The table below lists the surface energy, mean nearest-neighbour distance, minimum direct gap and electron affinity of 7 films with (0001) faces, all calculated with r2SCAN in the unnamed code.

| crystal | crystal structure | film | surface energy (J/m²) | mean nearest-neighbour distance (Å) | minimum direct gap (eV) | electron affinity (eV) |
|---|---|---|---|---|---|---|
| Rb3As(0001) | P6_3/mmc | 21.8 Å | 0.20 | 3.55 | 0.431 | 1.67 |
| Sc2O3(0001) | P-3m1 | 11.1 Å | 0.64 | 2.11 | 4.540 | 2.94 |
| GaInO3(0001) | R-3 | 4.7 Å | 1.42 | 1.99 | 1.829 | 3.58 |
| Si3As3N(0001) | P6_3/m | 3.8 Å | 0.13 | 2.06 | 2.487 | 3.59 |
| SiO2(0001) | P3_221 | 7.3 Å | 2.57 | 1.58 | 4.406 | 4.41 |
| SnO2(0001) | P3_221 | 12.5 Å | 0.44 | 1.95 | 2.127 | 5.48 |
| Ge3N4(0001) | P6_3/m | 4.7 Å | 2.37 | 1.78 | 0.759 | 5.57 |

Mean nearest-neighbour distance runs from 1.58 Å for SiO2(0001) up to 3.55 Å for Rb3As(0001). There is a general tendency in the table for a larger electron affinity to go with a smaller mean nearest-neighbour distance, although it does not hold for every pair. It does not hold for Si3As3N(0001) against GaInO3(0001): electron affinity 3.59 eV against 3.58 eV, but mean nearest-neighbour distance 2.06 Å against 1.99 Å, so the mean nearest-neighbour distance of Si3As3N(0001) is larger.